Point defects in crystals that contain zirconium: change in volume per atom, distance to the site's neighbours and density of states near the Fermi level

This table holds calculated values of the change in volume per atom, distance to the site's neighbours and density of states near the Fermi level for 13 point defects in crystals that contain zirconium, obtained with r2SCAN in VASP.

```
crystal     crystal structure                      defect  change in volume (%)  mean distance to neighbours (Å)  DOS within 0.4 eV of the Fermi level (states/eV per atom)
ZrAlN2                  P-3m1                       25% C                 4.317                            2.205                                                      0.191
ZrB2                   P6/mmm  Cl-doped, cell of 24 atoms                 7.228                            2.618                                                      0.198
ZrHfC2                 P4/mmm                       25% O                -1.909                            2.353                                                      0.211
ZrHfN2                  P-6m2                     5.56% C                 0.419                            2.275                                                      0.243
ZrAl3                  I4/mmm  Ta-doped, cell of 32 atoms                -1.300                            2.862                                                      0.258
ZrTa2C3                 P-3m1  Sc-doped, cell of 24 atoms                -0.411                            2.323                                                      0.260
ZrHf3N4                  Pmmm                     12.5% C                 1.069                            2.251                                                      0.284
Zr3HfTiN5                 R3m  Pb-doped, cell of 40 atoms                 2.569                            2.446                                                      0.314
ZrHf4N5                I4/mmm                       20% O                -0.206                            2.275                                                      0.318
ZrHf2Ti2N5               Imm2                       20% C                 1.395                            2.196                                                      0.339
ZrPtSi2                Pmn2_1                      25% As                 9.404                            2.915                                                      0.460
Zr3C2                    R-3c                       25% N                -1.711                            2.312                                                      0.597
ZrAlCu                   Imma                    12.5% Hf                -0.339                            3.047                                                      0.903
```

We find no clear connection between the distance to the site's neighbours and the density of states near the Fermi level of these crystals. The density of states near the Fermi level ranges from 0.191 states/eV per atom for ZrAlN2 with 25% C to 0.903 states/eV per atom for ZrAlCu with 12.5% Hf. The distance to the site's neighbours hardly separates Sc-doped ZrTa2C3 (2.323 Å) from Zr3C2 with 25% N (2.312 Å), yet their density of states near the Fermi level does: 0.260 states/eV per atom against 0.597 states/eV per atom.